**Minimum direct gaps of crystals that contain tin**

The values in this table are minimum direct gaps for 9 crystals that contain tin, calculated in GPAW 26.7.0 at the HSE06@PBE level. Before these calculations, the structures had been relaxed with a different method, PBEsol. Unlike the other columns, the mean atomic mass does not depend on the calculations. It is given by the formula.

| crystal | structure | mean atomic mass (u) | minimum direct gap (eV) |
|---|---|---|---|
| SiSn | P6_3mc | 73 | 0.957 |
| ZnSnP2 | I-42d | 62 | 1.671 |
| Ag2SnCl6 | Fm-3m | 61 | 2.960 |
| Na2CdSnS4 | I-42m | 51 | 3.139 |
| SiGe2SnO8 | Cmm2 | 35 | 3.616 |
| SnSiO4 | P-42_1m | 35 | 3.925 |
| SrSnO3 | cubic perovskite | 51 | 3.964 |
| GeSnO4 | C2/m | 43 | 4.018 |
| CaZr2SnO6 | P4/mmm | 44 | 4.046 |

At the top end of the minimum direct gap column sits CaZr2SnO6 with 4.046 eV. At the bottom end sits SiSn with 0.957 eV. If you compare mean atomic masses and minimum direct gaps, the crystals with the higher mean atomic masses mostly have the smaller minimum direct gaps.

CaZr2SnO6 and SiGe2SnO8 are a case where the trend breaks. Although CaZr2SnO6 has the higher mean atomic mass, at 44 u versus 35 u, its minimum direct gap is larger, at 4.046 eV versus 3.616 eV. With mean atomic masses of 62 u and 61 u, ZnSnP2 and Ag2SnCl6 are very close in mean atomic mass. Their minimum direct gaps, 1.671 eV and 2.960 eV, are not. Splitting the table helps here: the 5 crystals that contain oxygen average 3.914 eV in minimum direct gap, the others 2.182 eV.